**Gap between filled and empty levels, maximum atomic spin moment and substitution energy computed for point defects in crystals that contain oxygen**

Listed below are the gap between filled and empty levels, maximum atomic spin moment and substitution energy of 8 point defects in crystals that contain oxygen. All values were calculated with optPBE-vdW using VASP.

<table>
<tr><th>crystal</th><th>crystal structure</th><th>defect</th><th>gap between filled and empty levels (eV)</th><th>max. spin moment of an atom (μB)</th><th>substitution energy (eV)</th></tr>
<tr><td>CaWO4</td><td>I4_1/a</td><td>V-doped, cell of 24 atoms</td><td>0.00</td><td>0.17</td><td>1.7</td></tr>
<tr><td>AlAgO2</td><td>Pna2_1</td><td>P-doped, cell of 32 atoms</td><td>0.15</td><td>0.18</td><td>5.0</td></tr>
<tr><td>ZnO</td><td>zinc blende</td><td>Ag-doped, cell of 32 atoms</td><td>0.00</td><td>0.23</td><td>3.8</td></tr>
<tr><td>Li3PO4</td><td>Pmn2_1</td><td>Br-doped, cell of 32 atoms</td><td>0.72</td><td>0.27</td><td>6.3</td></tr>
<tr><td>ScVO4</td><td>I4_1/a</td><td>In-doped, cell of 24 atoms</td><td>0.20</td><td>0.48</td><td>7.1</td></tr>
<tr><td>MgO</td><td>rock salt</td><td>Ni-doped, cell of 54 atoms</td><td>1.83</td><td>1.54</td><td>4.3</td></tr>
<tr><td>La2O3</td><td>P-3m1</td><td>V-doped, cell of 45 atoms</td><td>0.87</td><td>1.74</td><td>4.1</td></tr>
<tr><td>InGaZnO4</td><td>R3m</td><td>Cr-doped, cell of 28 atoms</td><td>0.48</td><td>2.84</td><td>-0.7</td></tr>
</table>

The largest maximum atomic spin moment in the table is found for Cr-doped InGaZnO4 (2.84 μB), the smallest for V-doped CaWO4 (0.17 μB). A tendency is seen for the gap between filled and empty levels to be larger in crystals whose maximum atomic spin moment is larger. This does not hold for Cr-doped InGaZnO4 and Ni-doped MgO. The maximum atomic spin moment of Cr-doped InGaZnO4 is larger, 2.84 μB against 1.54 μB, while its gap between filled and empty levels is smaller, 0.48 eV against 1.83 eV.

Only neutral defects are considered, and the pure elements serve as the source and sink of the exchanged atoms.